This entry gives the calculated ionisation energy, electron affinity and band gap for 7 sheets that contain bismuth, obtained with r2SCAN in VASP 6.6.1. The geometries rest on a prior relaxation with r2SCAN+D3(BJ), a different method from the one used for the values.

| crystal | form | ionisation energy (eV) | electron affinity (eV) | band gap (eV) |
|---|---|---|---|---|
| BiSbTe2Se | 3 layers | 5.0 | 4.47 | 0.552 |
| BiSb5Te9 | 2 layers | 4.9 | 4.25 | 0.653 |
| Bi2Sb4Te3Se6 | 2 layers | 5.5 | 4.66 | 0.813 |
| Bi2Te2Se | single layer | 5.6 | 4.47 | 1.161 |
| Bi2Te2S | single layer | 5.7 | 4.43 | 1.218 |
| Bi2TeSe2 | single layer | 6.2 | 4.68 | 1.480 |
| BiBrO | 3 layers | 7.4 | 4.81 | 2.622 |

The table shows a tendency for the ionisation energy to be higher when the band gap is larger. Compared with BiSbTe2Se, BiSb5Te9 has a larger band gap (0.653 eV against 0.552 eV) and still an ionisation energy that is lower (4.9 eV against 5.0 eV).